For this exercise we calculated the basal-plane Drude plasma energy, density of states near the Fermi level, electron–phonon coupling constant and basal-plane product of resistivity and mean free path of 11 crystals of space group P-6m2 that contain molybdenum with r2SCAN, using the unnamed plane-wave code, and collected the results in the table.

| crystal | basal-plane Drude plasma energy (eV) | DOS within 0.2 eV of the Fermi level (states/eV per atom) | electron–phonon coupling λ | basal-plane product of resistivity and mean free path (×10⁻¹⁶ Ω m²) |
|---|---|---|---|---|
| TaMoC2 | 5.195 | 0.491 | 0.76 | 8.5 |
| Mo2AlC | 5.075 | 0.566 | 0.55 | 8.7 |
| Ir3Mo | 7.476 | 0.805 | 0.50 | 6.0 |
| Mo2SbP | 4.540 | 0.553 | 0.43 | 13.2 |
| Mo2SiC | 3.475 | 0.351 | 0.35 | 19.4 |
| ZrMoC2 | 2.606 | 0.149 | 0.32 | 40.7 |
| Mo2SiP | 4.486 | 0.444 | 0.32 | 12.6 |
| RuMoGe | 4.976 | 0.348 | 0.29 | 13.1 |
| Mo2AsP | 4.883 | 0.414 | 0.29 | 13.3 |
| WMoC2 | 3.807 | 0.165 | 0.17 | 19.7 |
| W2MoC3 | 3.615 | 0.163 | 0.17 | 20.9 |

Compare the density of states near the Fermi level with the electron–phonon coupling constant: where one is higher, the other is usually larger too. Compare Ir3Mo with TaMoC2. Although Ir3Mo has the higher density of states near the Fermi level of the two (0.805 states/eV per atom against 0.491 states/eV per atom), its electron–phonon coupling constant of 0.50 is smaller than the 0.76 of TaMoC2. A second exception is RuMoGe compared with ZrMoC2: the density of states near the Fermi level of RuMoGe is higher (0.348 states/eV per atom against 0.149 states/eV per atom), yet its electron–phonon coupling constant is smaller (0.29 against 0.32).